The numbers below are calculated, not measured. They give effective electron mass and band gap for 14 sheets that contain oxygen, from PBE runs in CP2K.

| crystal | electron mass (mₑ) | band gap (eV) |
|---|---|---|
| ScBCO | 1.03 | 0.43 |
| La2Bi2SeS3O2 | 0.12 | 0.71 |
| La2Bi2Se3SO2 | 0.13 | 0.78 |
| Ba5SnO6 | 0.97 | 0.80 |
| Cd5SnO6 | 0.65 | 0.80 |
| LaBiS2O | 0.12 | 0.90 |
| LaBiSeSO | 0.13 | 0.92 |
| Sr5SnO6 | 1.59 | 1.03 |
| V2MoO8 | 0.93 | 1.15 |
| TaVMoO8 | 1.15 | 1.36 |
| WO2 | 0.37 | 1.38 |
| SrO | 0.72 | 2.18 |
| TeO2 | 0.51 | 2.33 |
| SnPb5O6 | 0.46 | 2.46 |

ScBCO has the smallest band gap here, 0.43 eV. At the other end is SnPb5O6, with 2.46 eV. In this set, effective electron mass and band gap look unrelated.